Table of band gap and net spin moment per atom: films that contain nickel

Calculated with HSE06 in the unnamed plane-wave code: band gap and net spin moment per atom of 7 films that contain nickel. Before these calculations, all structures had been relaxed with r2SCAN.

```
crystal          crystal structure    film  band gap (eV)  net moment per atom (μB)
NbNiO4(001)                   P2/c   9.9 Å           1.89                     0.167
MnNiF6(11-20)                  R-3  12.4 Å           0.47                     0.625
Mg4NiO5(100)                  C2/m   8.6 Å           0.33                     0.200
InNi3(0001)               P6_3/mmc   4.2 Å           0.00                     0.684
FeCo8Ni3(10-10)              P-31m  11.1 Å           0.00                     1.760
FeCo4Ni4(001)               I4/mmm   3.5 Å           0.00                     1.627
Ni2Cu7(10-10)                P-31m   3.7 Å           0.00                     0.220
```

1.760 μB for FeCo8Ni3(10-10) is the largest net spin moment per atom listed. The smallest is 0.167 μB, for NbNiO4(001). Sorting by band gap brings out an inverse trend. A larger band gap generally means a smaller net spin moment per atom. MnNiF6(11-20) and Mg4NiO5(100) go against this. MnNiF6(11-20) has the larger band gap (0.47 eV against 0.33 eV), yet its net spin moment per atom is larger: 0.625 μB against 0.200 μB.